### Calculated band gap and formation energy of crystals that contain thallium

Calculated with LDA in Quantum ESPRESSO 7.5, the band gap and formation energy of 13 crystals that contain thallium are collected in the table below. Unlike the other columns, the mean atomic mass comes from the formula rather than from the calculations.

| crystal | structure | band gap (eV) | formation energy (eV/atom) | mean atomic mass (u) |
|---|---|---|---|---|
| Tl2BiSb | P-4m2 | 0.00 | 0.2006 | 184.9 |
| Tl3Ge | P6_3/mmc | 0.00 | 0.1685 | 171.4 |
| Zn3Tl2TeN2 | P6/mmm | 0.00 | 0.0878 | 95.1 |
| Tl3Pb | P6_3/mmc | 0.00 | 0.0098 | 205.1 |
| MgTl3 | P6_3/mmc | 0.00 | -0.0073 | 159.4 |
| TlSbTe2 | R-3m | 0.00 | -0.1875 | 145.3 |
| Cs4VTlP4 | I222 | 0.16 | -0.3851 | 91.1 |
| InTlSe2 | I4/mcm | 0.18 | -0.4712 | 119.3 |
| TlCuO | Pmmm | 0.00 | -0.4973 | 94.6 |
| RbTlO2 | R-3m | 1.02 | -1.2920 | 80.5 |
| NaTlO2 | R-3m | 0.69 | -1.3350 | 64.8 |
| KTlO2 | R-3m | 1.03 | -1.3442 | 68.9 |
| Cs2Tl2Br3F3 | R3m | 1.87 | -1.8698 | 97.1 |

Among these crystals, Tl2BiSb has the highest formation energy, at 0.2006 eV/atom, while Cs2Tl2Br3F3 has the lowest, at -1.8698 eV/atom. Taken over the whole table, a smaller band gap is mostly found together with a higher formation energy.

Compare Cs4VTlP4 and TlCuO. Although the formation energy of Cs4VTlP4 is higher (-0.3851 eV/atom against -0.4973 eV/atom), its band gap (0.16 eV) is larger than the 0.00 eV of TlCuO. Down one group of the periodic table, the series NaTlO2 -1.3350 eV/atom, KTlO2 -1.3442 eV/atom, RbTlO2 -1.2920 eV/atom shows a formation energy that goes up at some steps and down at others. It remains open from calculations of this kind whether all these crystals can be made, since some exist only on paper.